**Minimum direct gap and volume per atom of crystals of three elements: calculated values**

For 6 crystals of three elements, the minimum direct gap and volume per atom were calculated with GPAW at the PBE level. The results are given in the table. The column for the mean atomic mass is given by the formula and does not depend on the calculations.

```
crystal  structure  minimum direct gap (eV)  mean atomic mass (u)  volume per atom (Å³)
Al5InN6       P3m1                      1.4                  27.8                11.515
RbReO4      I4_1/a                      4.3                  55.9                20.214
HgPbS2        R-3m                      0.9                 118.0                24.177
KNaSe         Pnma                      2.0                  47.0                28.721
LiGaTe2      I-42d                      1.6                  83.0                30.759
TlSbTe2       R-3m                      0.2                 145.3                34.458
```

The largest volume per atom in the table is found for TlSbTe2 (34.458 Å³), and the smallest for Al5InN6 (11.515 Å³). A larger volume per atom is, in most cases, accompanied by a higher mean atomic mass. A departure from this tendency is seen for KNaSe and RbReO4. Although the volume per atom of KNaSe (28.721 Å³) is larger than that of RbReO4 (20.214 Å³), its mean atomic mass is lower, at 47.0 u against 55.9 u.